# Table of volume per atom and density for crystals of space group Pmmn

For 9 crystals of space group Pmmn I calculated the volume per atom and density with PET-OMat-S, running the calculations in UPET. The table lists the results. The mean atomic mass is not a result of the calculations. It follows directly from each formula.

| crystal | volume per atom (Å³) | density (g/cm³) | mean atomic mass (u) |
|---|---|---|---|
| Nb2CN | 11.32 | 7.770 | 53 |
| GaAlP2 | 16.75 | 3.933 | 40 |
| Ti3Si | 15.63 | 4.559 | 43 |
| Pb2SeS | 28.55 | 7.641 | 131 |
| VPdPt | 14.58 | 13.378 | 117 |
| Sr2CdWO6 | 14.67 | 6.425 | 57 |
| CuRh | 13.19 | 10.481 | 83 |
| NaPC | 24.39 | 1.497 | 22 |
| AgPd | 16.48 | 10.799 | 107 |

I see a tendency for crystals with a higher density to have a higher mean atomic mass too, with some exceptions. Against this tendency, the mean atomic mass of CuRh (83 u) is lower than that of Pb2SeS (131 u), although CuRh has a higher density (10.481 g/cm³ against 7.641 g/cm³). The larger volume per atom of Pb2SeS explains why it is less dense than CuRh despite its heavier atoms. It is 28.55 Å³, while that of CuRh is 13.19 Å³. Because density is mean atomic mass divided by volume per atom, this is the whole reason. Although Nb2CN (7.770 g/cm³) and Pb2SeS (7.641 g/cm³) are close in density, their mean atomic mass differs clearly, with 53 u for Nb2CN against 131 u for Pb2SeS.